# Outward shift of the neighbours and defect formation energy in a set of point defects in crystals that contain sulfur

The table below lists the outward shift of the neighbours and defect formation energy of 7 point defects in crystals that contain sulfur, and every value in it was calculated with PBE+D3(BJ) in the unnamed plane-wave code.

```
crystal    crystal structure                                             defect  mean outward shift of neighbours (Å)  defect formation energy (eV)
W4SeS7                  P3m1          W vacancy (site 1 of 4), cell of 47 atoms                                  0.00                         6.359
VWSeS3                  P3m1                  S-on-W antisite, cell of 24 atoms                                  0.05                         6.113
TaBiS4                    Cm                       Ta vacancy, cell of 35 atoms                                 -0.08                         4.868
TiSnS4                 P-3m1                       Sn vacancy, cell of 23 atoms                                 -0.28                         3.441
NbW3S8                  Pmm2          S vacancy (site 3 of 4), cell of 23 atoms                                 -0.05                         3.340
GeSeS                   P2/m                       Se vacancy, cell of 23 atoms                                  0.25                         0.778
Hf2Te2SeS                 Cm  Se-on-Te antisite (site 2 of 2), cell of 36 atoms                                 -0.03                        -0.759
```

Of all the crystals listed, the W vacancy in W4SeS7 has the highest defect formation energy (6.359 eV) and the Se-on-Te antisite in Hf2Te2SeS the lowest (-0.759 eV). Sorting the table by defect formation energy leaves the values of outward shift of the neighbours in no recognisable order, so the two appear unrelated in this set. In this example the defects carry no charge, and their energies are for atoms exchanged with the pure elements.